### The electron affinity, surface energy, band gap and ionisation energy of films that contain gallium

For 10 films that contain gallium, the electron affinity, surface energy, band gap and ionisation energy were calculated with PBE using the unnamed plane-wave code, and the results are gathered in the following table.

```
crystal            crystal structure    film  electron affinity (eV)  surface energy (J/m²)  band gap (eV)  ionisation energy (eV)
LaGaO3(11-20)                   R-3c   8.4 Å                     3.5                  0.882            2.6                   6.069
Ga2SbAs(11-20)                  P3m1   4.2 Å                     3.7                  0.326            1.5                   5.241
Ga2BiSb(11-20)                   R3m   9.0 Å                     4.0                  0.359            0.3                   4.271
Ga6Sb3AsP2(10-10)               P31m  18.7 Å                     4.2                  0.324            0.2                   4.424
AlGa2As2P(11-20)                P3m1  10.0 Å                     4.3                  0.652            0.9                   5.177
Al2GaAsP2(010)                  Imm2  17.8 Å                     4.3                  0.920            1.0                   5.305
GaInAsN(11-20)                   R3m   7.6 Å                     4.5                  0.525            0.5                   5.031
GaInBAs3(11-20)                 P3m1   5.9 Å                     4.6                  0.324            0.2                   4.811
ScAl3Ga2N6(010)                 C2/m   8.9 Å                     4.7                  2.512            0.2                   4.934
GaAlAs2(100)                  Pmn2_1   6.1 Å                     4.8                  0.680            0.4                   5.209
```

- The ionisation energy and the band gap broadly move together in this set, so that crystals with a higher ionisation energy mostly show a larger band gap as well.
- The comparison between GaInBAs3(11-20) and Ga2BiSb(11-20) does not fit this picture. The ionisation energy of GaInBAs3(11-20) is 4.811 eV, higher than the 4.271 eV of Ga2BiSb(11-20), but the band gap of GaInBAs3(11-20) is smaller, at 0.2 eV compared with 0.3 eV.
- Of all the crystals listed, LaGaO3(11-20) shows the highest ionisation energy (6.069 eV), while the lowest ionisation energy belongs to Ga2BiSb(11-20) (4.271 eV).